The table lists elastic constant C11, formation energy and shear modulus for 6 crystals of three elements, calculated with PW91 in GPAW 26.7.0.

```
crystal,C11 (GPa),formation energy (eV/atom),shear modulus (GPa)
LaH2F (P6/mmm),104,-1.678,23
ScGaN2 (P4/mmm),413,-0.914,137
YAlN2 (P4/mmm),362,-1.058,134
ScInN2 (P4/mmm),361,-0.758,113
GaBP2 (P3m1),198,-0.126,75
ScAlN2 (P4/mmm),468,-1.431,169
```

No crystal changes place when the sort key changes from the elastic constant C11 to the shear modulus. ScAlN2 has the highest shear modulus in the table, 169 GPa, and LaH2F the lowest, 23 GPa.